My calculations with MACE-MPA-0 in MACE gave the elastic constant C33 and Poisson's ratio of the 10 crystals of space group I4mm that contain oxygen shown in the table. The mean atomic mass follows from the formula of each crystal and was not obtained from the calculations.

\begin{tabular}{lrrr}
\hline
crystal & C33 (GPa) & mean atomic mass (u) & Poisson's ratio \\
\hline
Rb6PbO5 & 42 & 66.67 & 0.2818 \\
TiSnPb2O6 & 74 & 67.70 & 0.3935 \\
BaSrCa2Sb2O & 78 & 80.66 & 0.2352 \\
KNa2CuO2 & 53 & 30.10 & 0.4030 \\
YBiTeO2 & 113 & 91.50 & 0.3237 \\
ScBiTeO2 & 127 & 82.71 & 0.3482 \\
LaBiTeO2 & 103 & 101.50 & 0.3624 \\
SmYCuO4 & 237 & 52.40 & 0.3283 \\
BaSr2CaSb2O & 50 & 87.45 & 0.2405 \\
Li6PbO5 & 173 & 27.40 & 0.2816 \\
\hline
\end{tabular}

The Poisson's ratio and the mean atomic mass do not seem to be related in any clear way here. For ScBiTeO2 0.3482, YBiTeO2 0.3237, LaBiTeO2 0.3624, where only one element changes down a group, I found that the Poisson's ratio neither increases nor decreases throughout. Of all the crystals in the table, KNa2CuO2 has the highest Poisson's ratio (0.4030) and BaSrCa2Sb2O the lowest (0.2352).